**Mean nearest-neighbour distance and effective hole mass across sheets that contain zirconium**

We calculated the mean nearest-neighbour distance and effective hole mass for 10 sheets that contain zirconium, using PBEsol in GPAW, and collected the results in the table that follows.

```
crystal	mean nearest-neighbour distance (Å)	hole mass (mₑ)
ZrPtSn2Se4S4	2.51	0.410
Zr2SeS3	2.56	0.207
Zr2P2BrCl	2.64	0.606
ZrTiSn2S8	2.46	0.625
Zr2TiSnS8	2.49	0.334
ZrHfP2I2	2.66	0.325
ZrHfS4	2.53	0.240
ZrHfSe4	2.66	0.161
ZrPtS4	2.44	1.062
ZrHfO4	2.10	1.696
```

Looking across the table, a larger mean nearest-neighbour distance tends to come with a smaller effective hole mass. The tendency does not hold for every pair. Zr2P2BrCl has the larger mean nearest-neighbour distance (2.64 Å against 2.49 Å for Zr2TiSnS8), yet its effective hole mass of 0.606 mₑ is larger than that of Zr2TiSnS8, at 0.334 mₑ.